We look at 13 crystals of space group R-3c. The table gives their formation energy, mean nearest-neighbour distance and density. The values were calculated in SevenNet with SevenNet-l3i5+D3(BJ). The mean atomic mass needs no calculation of the crystal. The formula is enough.

```
crystal	formation energy (eV/atom)	mean nearest-neighbour distance (Å)	mean atomic mass (u)	density (g/cm³)
LiNO3	-1.05	1.44	14	2.4
LiPO3	-2.10	1.62	17	2.7
Ca4PdS6	-1.65	2.57	42	3.4
Al2O3	-3.11	1.86	20	3.9
LiAsO3	-1.38	1.76	26	4.0
Ca4PdO6	-2.41	2.17	33	4.3
LiNbO3	-2.48	1.97	30	4.5
In2S3	-0.66	2.56	65	4.9
LaAlO3	-3.43	2.02	43	6.5
In2O3	-1.64	2.14	56	7.1
CdGeO3	-1.42	1.99	47	7.3
TaCuO3	-2.00	1.98	58	8.8
TaAgO3	-2.01	2.09	67	9.1
```

The mean nearest-neighbour distance and the mean atomic mass mostly rise together. A crystal with a larger mean nearest-neighbour distance usually has a higher mean atomic mass. The trend fails for Ca4PdO6 and TaCuO3. Their mean nearest-neighbour distance values are 2.17 Å and 1.98 Å. Their mean atomic mass values are 33 u and 58 u. The mean atomic mass of Ca4PdO6 is lower, although its mean nearest-neighbour distance is larger. Consider LiNO3 1.44 Å, LiPO3 1.62 Å, LiAsO3 1.76 Å. Only one element is replaced, by the next one down the group. The mean nearest-neighbour distance goes up every time. Compare Ca4PdO6 with In2O3. The mean nearest-neighbour distance is almost equal, 2.17 Å and 2.14 Å. But the mean atomic mass is 33 u for Ca4PdO6 and 56 u for In2O3.